The table below lists the maximum atomic spin moment and work function of 20 films that contain cobalt, which I calculated with PBE in VASP.

```
crystal,crystal structure,film,max. spin moment of an atom (μB),work function (eV)
Co3Ni2RhIr2(100),–,"10 Å, Rh at the surface",1.79,4.800
Fe3CoPt(0001),–,"8 Å, Pt at the surface",2.85,4.822
AlCo(11-20),R-3m,4.1 Å,1.30,4.103
FeCoPd2(110),Pmmm,8.8 Å,3.08,4.817
Co3Mo(10-10),P6_3/mmc,13.3 Å,1.40,4.593
CoNi3B2(110),Fmm2,5.4 Å,1.00,4.806
Fe2CoNi2(001),–,"13 Å, Co at the surface",2.71,4.260
Co2Pd(10-10),P6_3/mmc,7.2 Å,2.04,4.435
Hf2CoNiSi2(110),–,"8 Å, Ni at the surface",0.00,3.861
MnCo2Au(110),Pmm2,8.6 Å,3.79,4.622
TiV3Co3Si2(110),–,"12 Å, Ti at the surface",0.57,4.114
CaCo2P2(100),I4/mmm,3.9 Å,0.00,4.519
FeCoRu(001),–,"12 Å, Ru at the surface",2.51,5.338
Co2Pt3Rh(101),P4/mmm,10.6 Å,2.04,4.902
Co3Cu(111),Cu3Au type,8.2 Å,1.78,4.917
Co2MoB4(100),Immm,4.5 Å,0.71,5.142
CoAu(110),P4/mmm,9.8 Å,1.90,4.826
Co2Pt3Ir(11-20),–,"8 Å, Ir at the surface",1.95,5.142
Fe4Co(110),I4/m,4.5 Å,2.92,4.041
Fe2Co3(001),I4/mmm,7.1 Å,2.61,4.027
```

For these crystals, knowing the work function says little about the maximum atomic spin moment. Although their work functions are almost equal, at 4.593 eV for Co3Mo(10-10) and 4.622 eV for MnCo2Au(110), the maximum atomic spin moment differs clearly: 1.40 μB against 3.79 μB.

The 3 crystals that contain platinum have a mean work function of 4.955 eV, compared with 4.542 eV for the others. The work function ranges from 3.861 eV for Hf2CoNiSi2(110) to 5.338 eV for FeCoRu(001).